The 15 crystals of three elements in the table below were treated with PBE in GPAW, and their calculated band gap and effective electron mass are listed.

```json
[
  {"crystal": "SiTeS (I2_12_12_1)", "band gap (eV)": 1.163, "electron mass (mₑ)": 0.5},
  {"crystal": "ScAlO3 (P3m1)", "band gap (eV)": 3.243, "electron mass (mₑ)": 0.5},
  {"crystal": "TaSbO5 (C2/m)", "band gap (eV)": 1.775, "electron mass (mₑ)": 0.4},
  {"crystal": "Hf3N2O3 (Cmcm)", "band gap (eV)": 3.275, "electron mass (mₑ)": 0.9},
  {"crystal": "Ge2SnN4 (Imma)", "band gap (eV)": 0.467, "electron mass (mₑ)": 0.1},
  {"crystal": "LiInTe2 (I4/mcm)", "band gap (eV)": 0.453, "electron mass (mₑ)": 0.2},
  {"crystal": "V3In3N8 (Pm)", "band gap (eV)": 1.310, "electron mass (mₑ)": 1.4},
  {"crystal": "InBiF4 (P2_1)", "band gap (eV)": 3.094, "electron mass (mₑ)": 0.8},
  {"crystal": "WSiO5 (Pm)", "band gap (eV)": 2.528, "electron mass (mₑ)": 2.7},
  {"crystal": "CrInO3 (R3c)", "band gap (eV)": 0.871, "electron mass (mₑ)": 0.4},
  {"crystal": "Li2HgI4 (I-4)", "band gap (eV)": 2.101, "electron mass (mₑ)": 0.5},
  {"crystal": "VTeO4 (P2_1/c)", "band gap (eV)": 0.363, "electron mass (mₑ)": 2.4},
  {"crystal": "AlGa3P4 (P-43m)", "band gap (eV)": 1.625, "electron mass (mₑ)": 0.2},
  {"crystal": "ZrCoBi (half-Heusler)", "band gap (eV)": 1.001, "electron mass (mₑ)": 1.7},
  {"crystal": "WSBr (F-43m)", "band gap (eV)": 0.911, "electron mass (mₑ)": 0.7}
]
```

Within this set, the effective electron mass does not vary with the band gap in any systematic way. Of the crystals considered, WSiO5 has the largest effective electron mass, at 2.7 mₑ, whereas Ge2SnN4, at 0.1 mₑ, has the smallest.

As is typical for PBE, the calculated band gaps tend to fall below the measured values.